### Calculated formation energy and Young's modulus for crystals that contain aluminium

Below are 8 crystals that contain aluminium. For each one, the table gives formation energy and Young's modulus. The values come from PET-OMAD-S calculations in UPET.

| crystal | structure | formation energy (eV/atom) | Young's modulus (GPa) |
|---|---|---|---|
| AlGaIn2Sb2As2 | Pc | -0.174 | 64.68 |
| Al3Ga3Sb2As2P2 | Pc | -0.275 | 84.64 |
| Al2Ga4SbAs5 | Cm | -0.298 | 89.35 |
| Al3BP4 | P-43m | -0.386 | 130.78 |
| Al2Ga3As3P2 | Cm | -0.394 | 99.02 |
| Al3As2P | Cc | -0.475 | 95.92 |
| LaY3Al8 | P-4m2 | -0.507 | 121.61 |
| AlGaCdS4 | I-4 | -0.840 | 58.62 |

Sorting by formation energy gives no clear order in Young's modulus. The two look unrelated in this set. The mean formation energy is -0.249 eV/atom for the 3 crystals that contain antimony, and -0.520 eV/atom for the others.